**Mean nearest-neighbour distance and formation energy of crystals that contain platinum from calculation**

In a series of unnamed-code calculations with PBE, the mean nearest-neighbour distance and formation energy were determined for 10 crystals that contain platinum, and the table summarizes the outcome. Unlike the other columns, the mean atomic mass was not calculated but derived from the formula of each crystal.

```json
[
  {"crystal": "Li2Pd2PtSN8", "structure": "C2/m", "mean nearest-neighbour distance (Å)": 1.90, "formation energy (eV/atom)": 0.795, "mean atomic mass (u)": 40},
  {"crystal": "Fe2Ni9Pt", "structure": "P-3m1", "mean nearest-neighbour distance (Å)": 2.50, "formation energy (eV/atom)": -0.071, "mean atomic mass (u)": 70},
  {"crystal": "MnFe2Co2NiPdPt", "structure": "R3m", "mean nearest-neighbour distance (Å)": 2.52, "formation energy (eV/atom)": 0.064, "mean atomic mass (u)": 81},
  {"crystal": "PtSnSe2S2", "structure": "Imm2", "mean nearest-neighbour distance (Å)": 2.49, "formation energy (eV/atom)": -0.379, "mean atomic mass (u)": 89},
  {"crystal": "Zr4Pd3PtSi2Ge2", "structure": "Pm", "mean nearest-neighbour distance (Å)": 2.61, "formation energy (eV/atom)": -1.001, "mean atomic mass (u)": 90},
  {"crystal": "Ni2Pt4Si5Ge", "structure": "Pm", "mean nearest-neighbour distance (Å)": 2.41, "formation energy (eV/atom)": -0.484, "mean atomic mass (u)": 93},
  {"crystal": "Fe5Co2Pt3", "structure": "P4/mmm", "mean nearest-neighbour distance (Å)": 2.56, "formation energy (eV/atom)": -0.129, "mean atomic mass (u)": 98},
  {"crystal": "HfPtSe2S2", "structure": "Imm2", "mean nearest-neighbour distance (Å)": 2.48, "formation energy (eV/atom)": -0.828, "mean atomic mass (u)": 99},
  {"crystal": "Pt5IrSi5Ge", "structure": "Pm", "mean nearest-neighbour distance (Å)": 2.45, "formation energy (eV/atom)": -0.576, "mean atomic mass (u)": 115},
  {"crystal": "LaZnGaPt", "structure": "R3m", "mean nearest-neighbour distance (Å)": 2.73, "formation energy (eV/atom)": -0.716, "mean atomic mass (u)": 117}
]
```

On the whole, the mean atomic mass is lower where the formation energy is higher, even if not every pair of crystals follows this pattern. An exception to the trend appears when Pt5IrSi5Ge is compared with Zr4Pd3PtSi2Ge2. The formation energy of Pt5IrSi5Ge, -0.576 eV/atom, is higher than that of Zr4Pd3PtSi2Ge2, -1.001 eV/atom, and still its mean atomic mass is higher, 115 u against 90 u. For the 3 crystals that contain germanium, the mean formation energy is -0.687 eV/atom, and for all other crystals in the table it is -0.181 eV/atom.